Using the unnamed code at the PBEsol level, we have calculated the substitution energy, density of states near the Fermi level, distance to the site's neighbours and change in volume per atom of 16 gold-doped crystals. The results are collected in the table below.

```
crystal,crystal structure,defect,substitution energy (eV),DOS within 0.4 eV of the Fermi level (states/eV per atom),mean distance to neighbours (Å),change in volume (%)
Co2PdPtSi4,Pm,"Au-doped, cell of 32 atoms",1.710,0.3,2.6187,2.197
AlPd,CsCl type,"Au-doped, cell of 32 atoms",1.038,0.3,2.6801,0.731
Al2NiPt,I4/mmm,"Au-doped, cell of 32 atoms",1.420,0.4,2.7999,0.749
LiPd2Sn,Heusler,"Au-doped, cell of 32 atoms",0.989,0.4,2.7573,1.174
ZrPd7As2,I4/mmm,"Au-doped, cell of 30 atoms",0.666,0.5,2.8441,0.694
Al4CoNi3,P4/mmm,"Au-doped, cell of 64 atoms",1.052,0.5,2.5739,1.247
ZrAg,P4/nmm,"Au-doped, cell of 32 atoms",-0.895,0.5,3.0960,-0.034
PdSe2,Pa-3,"Au-doped, cell of 24 atoms",1.067,0.6,2.6802,1.682
AlPt3,Cu3Au type,"Au-doped, cell of 32 atoms",0.576,0.6,2.7689,0.493
Ni9Sn2Sb,P4/mmm,"Au-doped, cell of 48 atoms",0.858,0.6,2.6794,1.407
MnNi,CsCl type,"Au-doped, cell of 32 atoms",0.620,0.8,2.5856,2.093
YMgAg,P-62m,"Au-doped, cell of 27 atoms",-1.256,0.8,2.9865,-0.357
MnFeNi5Pt,Immm,"Au-doped, cell of 32 atoms",0.906,0.9,2.5496,0.568
Pt3Ru2,R-3m,"Au-doped, cell of 35 atoms",0.337,1.0,2.7900,0.379
ThNi2,cubic Laves,"Au-doped, cell of 24 atoms",0.123,1.0,2.6245,2.306
CuPt7,Fm-3m,"Au-doped, cell of 32 atoms",0.545,1.1,2.7654,0.444
```

Values of the distance to the site's neighbours range from 2.5496 Å for Au-doped MnFeNi5Pt to 3.0960 Å for Au-doped ZrAg. The change in volume per atom and the distance to the site's neighbours broadly move in opposite directions: where the former is larger, the latter is usually smaller. Comparing Au-doped PdSe2 with Au-doped MnFeNi5Pt illustrates a departure from the trend. With a change in volume per atom of 1.682 % against 0.568 %, Au-doped PdSe2 might be expected to follow the pattern, yet its distance to the site's neighbours of 2.6802 Å is larger than the 2.5496 Å found for Au-doped MnFeNi5Pt. Energies are quoted for neutral defects, with the pure elements serving as the reference for exchanged atoms.